## Crystals of two elements: calculated elastic constant C33, Debye temperature, elastic constant C11 and elastic constant C12

We calculated the elastic constant C33, Debye temperature, elastic constant C11 and elastic constant C12 of 16 crystals of two elements with PET-OMat-S in UPET. The results are collected in the table.

```
crystal	C33 (GPa)	elastic Debye temperature (K)	C11 (GPa)	C12 (GPa)
InSn3 (I4/mmm)	48	95	53.7	39
HgP2 (P4_32_12)	91	248	79.4	37
MgCu2 (P6/mmm)	96	323	153.8	82
ThCu2 (P6/mmm)	103	196	149.0	90
Al2Se3 (R-3c)	132	343	132.9	53
Al7Pt (R-3m)	137	279	103.9	66
CoCu8 (I4/mmm)	183	358	235.1	76
NbAl5 (P6_322)	210	583	190.4	52
Nb2Mo3 (R-3m)	289	375	320.5	164
Ni2Pd (P-3m1)	333	400	303.2	139
CuIr (R-3m)	333	340	423.5	177
Fe5Ni (P-6m2)	337	540	295.8	53
Al2O3 (R-3c)	444	993	453.4	146
Nb4C5 (I4/m)	555	682	443.4	101
TaC (WC type)	659	445	469.3	168
SiC (P-6m2)	853	1158	518.8	147
```

- In general, the elastic constant C33 is higher where the Debye temperature is higher.
- The tendency fails for NbAl5 and Ni2Pd. Although NbAl5 has the higher Debye temperature, 583 K against 400 K, its elastic constant C33 of 210 GPa is lower than the 333 GPa of Ni2Pd.
- Crystals that contain carbon, 3 in this table, reach a mean Debye temperature of 762 K. The remaining crystals have a mean of 390 K.
- Of the crystals listed, SiC has the highest Debye temperature (1158 K) and InSn3 the lowest (95 K).